## Values of lattice parameter a and density calculated for crystals of space group I4/mcm

For 6 crystals of space group I4/mcm, the lattice parameter a and density given below were calculated with N12 in VASP. The mean atomic mass is not a calculated result but follows directly from the chemical formula.

| crystal | a (Å) | mean atomic mass (u) | density (g/cm³) |
|---|---|---|---|
| In2Ir | 6.441 | 141 | 11.92 |
| In2Pt | 6.631 | 142 | 11.66 |
| In2Rh | 6.394 | 111 | 9.43 |
| In2Co | 6.220 | 96 | 8.89 |
| SrSnO3 | 5.652 | 51 | 6.44 |
| SrTiO3 | 5.482 | 37 | 5.21 |

Every crystal holds the same rank in mean atomic mass as in lattice parameter a. The lattice parameter a increases steadily down the group in In2Co 6.220 Å, In2Rh 6.394 Å, In2Ir 6.441 Å.